Below are formation energy and volume per atom for 13 crystals of space group P3m1. The values were computed with PBE, using Quantum ESPRESSO 7.5.

| crystal | formation energy (eV/atom) | volume per atom (Å³) |
|---|---|---|
| LaYS3 | −2.08 | 25.19 |
| MgZnO2 | −2.03 | 12.25 |
| MgZn2O3 | −1.82 | 12.30 |
| HfTiMo2CN3 | −0.67 | 10.66 |
| Zr3Ni2PdSi3 | −0.46 | 17.65 |
| Al5InAs3N3 | −0.42 | 16.98 |
| CoNiRuSi6 | −0.37 | 13.77 |
| Cd4Hg2Te5S | −0.34 | 34.88 |
| TiMoC2 | −0.21 | 10.61 |
| Al2InSb3 | −0.14 | 32.05 |
| Ge7Pb | 0.12 | 26.11 |
| AlInAs2N4 | 0.28 | 14.07 |
| InPN2 | 0.41 | 13.93 |

No clear connection between volume per atom and formation energy is apparent here. The 4 crystals that contain indium have a mean formation energy of 0.03 eV/atom, the others one of −0.87 eV/atom. Formation energy ranges from −2.08 eV/atom for LaYS3 to 0.41 eV/atom for InPN2.